Calculated mean nearest-neighbour distance and band gap are given for 8 crystals that contain oxygen. The calculations were done with PBEsol in VASP 6.6.1.

```
crystal,structure,mean nearest-neighbour distance (Å),band gap (eV)
BPO4,C2,1.4412,3.76
HfTi2VO8,Cmmm,1.9416,0.00
BaCoO3,P6_3/mmc,2.0568,0.00
Lu3GaO6,R3,2.0667,3.74
CoHg5O6,P3m1,2.0825,0.00
Sn9Pb3O16,C222,2.1379,0.27
LuTaPb2O6,P4/mmm,2.1696,1.01
Zr3Hf2O10,I4/mmm,2.1824,3.37
```

Between band gap and mean nearest-neighbour distance, no clear connection appears in this table. The band gap is almost equal for BPO4 (3.76 eV) and Lu3GaO6 (3.74 eV). The mean nearest-neighbour distance, however, is 1.4412 Å for BPO4 and 2.0667 Å for Lu3GaO6.

It is known that PBEsol usually gives band gaps smaller than those measured.